### Table of linear thermal expansion coefficient at 300 K, volume per atom, density and formation energy for crystals of space group Pm-3m

This data set lists the linear thermal expansion coefficient at 300 K, volume per atom, density and formation energy of 12 crystals of space group Pm-3m, all calculated with r2SCAN in VASP.

<table>
<tr><th>crystal</th><th>linear thermal expansion at 300 K (×10⁻⁶/K)</th><th>volume per atom (Å³)</th><th>density (g/cm³)</th><th>formation energy (eV/atom)</th></tr>
<tr><td>Sc3InO</td><td>11.26</td><td>17.54</td><td>5.03</td><td>−1.6365</td></tr>
<tr><td>Sc3AlO</td><td>10.27</td><td>16.81</td><td>3.51</td><td>−1.5873</td></tr>
<tr><td>Sc3GaO</td><td>10.92</td><td>16.43</td><td>4.46</td><td>−1.6594</td></tr>
<tr><td>CaPb3F8</td><td>21.47</td><td>16.30</td><td>6.91</td><td>−2.9927</td></tr>
<tr><td>NiPt3Si8</td><td>9.36</td><td>15.26</td><td>7.88</td><td>−0.3872</td></tr>
<tr><td>Ca3PbF8</td><td>17.57</td><td>14.45</td><td>4.59</td><td>−3.8242</td></tr>
<tr><td>Ni3PtSi8</td><td>9.69</td><td>13.78</td><td>5.98</td><td>−0.3448</td></tr>
<tr><td>Ni3IrSi8</td><td>8.41</td><td>13.53</td><td>6.06</td><td>−0.4169</td></tr>
<tr><td>Ca3CdF8</td><td>16.06</td><td>13.42</td><td>3.97</td><td>−3.8176</td></tr>
<tr><td>CaCd3F8</td><td>15.93</td><td>13.24</td><td>5.53</td><td>−2.9343</td></tr>
<tr><td>Ti3GaN4</td><td>8.28</td><td>9.63</td><td>5.81</td><td>−1.4153</td></tr>
<tr><td>TiAl3N4</td><td>7.01</td><td>8.66</td><td>4.43</td><td>−1.4682</td></tr>
</table>

In general, the formation energy runs against the linear thermal expansion coefficient at 300 K: where the linear thermal expansion coefficient at 300 K is larger, the formation energy is usually lower. One departure from this trend is Ni3PtSi8: its linear thermal expansion coefficient at 300 K of 9.69 ×10⁻⁶/K is larger than that of TiAl3N4 (7.01 ×10⁻⁶/K), yet its formation energy, −0.3448 eV/atom, is higher than the −1.4682 eV/atom of TiAl3N4. Splitting the table into the 4 crystals that contain calcium and all others gives mean linear thermal expansion coefficients at 300 K of 17.76 ×10⁻⁶/K and 9.40 ×10⁻⁶/K, respectively.